## Films that contain tungsten and their computed mean nearest-neighbour distance, density of states near the Fermi level, surface energy and work function

I calculated the mean nearest-neighbour distance, density of states near the Fermi level, surface energy and work function of 7 films that contain tungsten with PBEsol, using the unnamed plane-wave code, and put the results in the table below.

| crystal | crystal structure | film | mean nearest-neighbour distance (Å) | DOS within 0.2 eV of the Fermi level (states/eV per atom) | surface energy (J/m²) | work function (eV) |
|---|---|---|---|---|---|---|
| TiW(100) | Cmmm | 6.3 Å | 2.619 | 1.7 | 3.0 | 3.883 |
| W4Mo(0001) | R-3m | 18.2 Å | 2.644 | 0.5 | 3.8 | 4.207 |
| Ta2W2CN3(11-20) | P3m1 | 4.4 Å | 2.078 | 0.7 | 3.3 | 4.316 |
| W2MoSi6(100) | C2/m | 3.9 Å | 2.440 | 0.9 | 2.5 | 4.764 |
| WGe2(101) | I4/mmm | 9.2 Å | 2.633 | 0.4 | 1.7 | 4.810 |
| Ta2NbW5(100) | I4/mmm | 6.8 Å | 2.713 | 0.9 | 3.4 | 4.825 |
| WSiGe(100) | I4mm | 6.5 Å | 2.574 | 0.7 | 2.6 | 4.911 |

I get the highest density of states near the Fermi level for TiW(100), 1.7 states/eV per atom, and the lowest density of states near the Fermi level for WGe2(101), 0.4 states/eV per atom. In this set, the density of states near the Fermi level and the work function don't seem to be connected in any obvious way.